# Computed values for crystals that contain silicon: effective electron mass, density, formation energy and volume per atom

The table below lists the effective electron mass, density, formation energy and volume per atom of 6 crystals that contain silicon, all calculated with WC in SIESTA 5.4.2.

```
crystal,structure,electron mass (mₑ),density (g/cm³),formation energy (eV/atom),volume per atom (Å³)
SiGe2SnO8,P-1,0.22,5.9,-1.92,9.89
Si9Ge,R3m,0.26,2.6,0.01,20.57
Ti2SiGeO8,Immm,0.61,4.7,-2.69,9.61
Hf3Si3N8,Pm,0.65,6.5,-1.47,13.37
Cu4SiCO6,C2,0.92,3.9,-0.98,13.84
Hf2SiGeO8,I-4,1.13,8.1,-2.97,9.98
```

The volume per atom spans a range from 9.61 Å³ for Ti2SiGeO8 up to 20.57 Å³ for Si9Ge. The formation energy tends to follow the volume per atom. Crystals whose volume per atom is larger mostly show a higher formation energy, though not in every case. One departure from the rule is found in Hf2SiGeO8, whose volume per atom of 9.98 Å³ is larger than the 9.89 Å³ of SiGe2SnO8, while its formation energy of -2.97 eV/atom is lower than the -1.92 eV/atom of SiGe2SnO8.